Young's modulus, mean nearest-neighbour distance and bulk modulus for a set of crystals of space group Fdd2

This table covers 7 crystals of space group Fdd2. The Young's modulus, mean nearest-neighbour distance and bulk modulus shown for each were calculated with PET-OMAD-S, with UPET 0.3.1 as the code.

| crystal | Young's modulus (GPa) | mean nearest-neighbour distance (Å) | bulk modulus (GPa) |
|---|---|---|---|
| TiAl3WSn | 120.63 | 2.674 | 90.6 |
| Nb4AsP3 | 228.06 | 2.525 | 172.0 |
| TaNb2P3 | 251.04 | 2.515 | 185.0 |
| AlGaInAs3 | 79.74 | 2.481 | 60.1 |
| As2Se5 | 13.63 | 2.368 | 6.0 |
| Al2O3 | 326.37 | 1.820 | 209.2 |
| NaLiH4N2 | 36.66 | 1.337 | 21.4 |

Sorting the crystals by bulk modulus gives exactly the same order as sorting them by Young's modulus, with no exceptions. The highest Young's modulus in the table belongs to Al2O3 (326.37 GPa), and the lowest to As2Se5 (13.63 GPa).

One limit to keep in mind: calculations of this kind do not show whether a crystal can be made, and some of these exist only on paper.